The table lists maximum zone-centre phonon frequency without LO shift, volume per atom and density for 10 crystals of space group Cmm2. All values were calculated with MACE-MPA-0 in MACE.

| crystal | max. phonon at Γ, no LO shift (cm⁻¹) | volume per atom (Å³) | density (g/cm³) |
|---|---|---|---|
| HfSi2GeO8 | 894.2 | 9.489 | 6.3 |
| Ti2NbMoC4 | 543.6 | 10.946 | 6.3 |
| Ta2NbMoC4 | 547.4 | 11.351 | 11.0 |
| NbIr2RuO8 | 687.7 | 11.397 | 8.6 |
| Zr2HfSiO8 | 775.9 | 11.709 | 6.1 |
| HfTi2NbO8 | 684.2 | 11.730 | 5.8 |
| Hf2NbMoC4 | 519.8 | 12.041 | 10.2 |
| ScHf2NbO8 | 760.2 | 12.530 | 6.9 |
| Hf2TiNbS8 | 373.5 | 21.385 | 4.9 |
| TaAu3Te2S2 | 325.5 | 28.438 | 8.0 |

Across these rows, density and maximum zone-centre phonon frequency without LO shift vary without a clear pattern. The density of Ta2NbMoC4 is the highest here, at 11.0 g/cm³. That of Hf2TiNbS8 is the lowest, at 4.9 g/cm³. Split the table. The 3 crystals that contain molybdenum average 9.2 g/cm³ in density, the remaining ones 6.7 g/cm³.